Band gap, layer spacing, mean nearest-neighbour distance and electron affinity in a set of sheets that contain tungsten

This table collects optB88-vdW results for the band gap, layer spacing, mean nearest-neighbour distance and electron affinity of 6 sheets that contain tungsten. I performed the calculations with CP2K 2026.2.

```
crystal,form,band gap (eV),layer spacing (Å),mean nearest-neighbour distance (Å),electron affinity (eV)
W2Se3S,2 layers,1.230,6.559,2.494,3.77
WTe2,2 layers,0.932,7.216,2.767,3.79
WSe2,3 layers,1.214,6.676,2.562,3.91
WMoSe4,2 layers,1.255,6.668,2.560,4.05
WS2,"turned 180°, S over S",1.560,6.768,2.427,4.10
WMoBr4O4,2 layers,0.685,8.524,2.063,6.21
```

A larger electron affinity mostly goes along with a smaller mean nearest-neighbour distance in this set. Compare WSe2 and W2Se3S. The electron affinity of WSe2 is larger (3.91 eV against 3.77 eV), but its mean nearest-neighbour distance is larger (2.562 Å against 2.494 Å), contrary to the tendency. In terms of mean nearest-neighbour distance, WTe2 (2.767 Å) and WMoBr4O4 (2.063 Å) mark the two ends of the set.